**On the density and Poisson's ratio of crystals that contain tantalum**

The table below lists the density and Poisson's ratio of 11 crystals that contain tantalum, as calculated with SevenNet-0 in SevenNet.

| crystal | structure | density (g/cm³) | Poisson's ratio |
|---|---|---|---|
| TaB2 | P6_3/mmc | 11.36 | 0.3104 |
| TaVIr2O8 | Cmm2 | 9.16 | 0.3761 |
| TaWMo2P4 | Cm | 9.49 | 0.3688 |
| TaRuO4 | Pmn2_1 | 8.30 | 0.3706 |
| TiTa2N3 | Amm2 | 11.72 | 0.2978 |
| YTaO4 | P2_1 | 7.54 | 0.2997 |
| Ta2V2Si4As3P | I4mm | 7.60 | 0.3665 |
| TaSiC2 | P6_3mc | 7.91 | 0.3398 |
| Ta2W3C5 | P-6m2 | 14.61 | 0.3449 |
| Sr2TiTaO6 | Fm-3m | 6.43 | 0.2913 |
| NaTa2Ag3Sb2O12 | R3 | 7.70 | 0.3121 |

No clear relation between the Poisson's ratio and the density was apparent in this table. Although their Poisson's ratio was almost identical, 0.3104 for TaB2 and 0.3121 for NaTa2Ag3Sb2O12, the two differed clearly in density, with 11.36 g/cm³ against 7.70 g/cm³. The highest Poisson's ratio in the table was that of TaVIr2O8 (0.3761), and the lowest was that of Sr2TiTaO6 (0.2913).